SevenNet calculations at the SevenNet-l3i5 level gave the Young's modulus, Poisson's ratio and Debye temperature of the 14 crystals of four elements listed here. Whether every crystal listed can be made is not settled by these calculations. Some are known only on paper.

| crystal | Young's modulus (GPa) | Poisson's ratio | elastic Debye temperature (K) |
|---|---|---|---|
| Sr2TiGeO6 (Fm-3m) | 252 | 0.25 | 620.98 |
| K2TaSbO6 (P4/mmm) | 275 | 0.22 | 602.99 |
| LuTaSi2O8 (I-4m2) | 255 | 0.31 | 566.76 |
| HfTiN2O (Cc) | 221 | 0.32 | 485.10 |
| MnFe2Pd5Pt4 (Pmmm) | 203 | 0.32 | 321.26 |
| NbIr2MoSi2 (Pmc2_1) | 175 | 0.37 | 318.48 |
| La4SeS3O4 (Cm) | 89 | 0.32 | 304.60 |
| Al3GaIn4S12 (R3) | 64 | 0.36 | 296.07 |
| Zn4CdGeO6 (Cm) | 63 | 0.40 | 285.25 |
| BaSrCu4O4 (I-4m2) | 63 | 0.35 | 269.69 |
| Fe2Co5NiPt8 (I-42m) | 146 | 0.39 | 258.37 |
| NiPt3Si3Ge (Pm) | 94 | 0.39 | 238.08 |
| BaSrCdP2 (Cmc2_1) | 53 | 0.28 | 230.05 |
| Ga2CuAuSe4 (I-4) | 45 | 0.37 | 190.24 |

Crystals with a higher Debye temperature mostly have a higher Young's modulus. Al3GaIn4S12 runs against this: its Debye temperature is higher than that of Fe2Co5NiPt8 (296.07 K against 258.37 K), but its Young's modulus is lower (64 GPa against 146 GPa). The highest Young's modulus belongs to K2TaSbO6, the lowest to Ga2CuAuSe4.